A table of density and minimum direct gap for crystals of space group P4/mmm

The table lists density and minimum direct gap for 8 crystals of space group P4/mmm. All values were obtained from PBE calculations in VASP.

```
crystal     density (g/cm³)  minimum direct gap (eV)
Ba2Hf3PbO9             8.77                      3.5
BaPbO2                 7.75                      0.8
SnPbB12                5.07                      0.8
Na2CaOF2               2.27                      2.2
Sr2TaAlO6              6.42                      1.7
CsBaI2Cl               3.32                      3.9
KLaHf2O6               7.47                      3.7
Zr2HfPb3O9             8.56                      2.4
```

No clear relation between density and minimum direct gap is apparent in this table.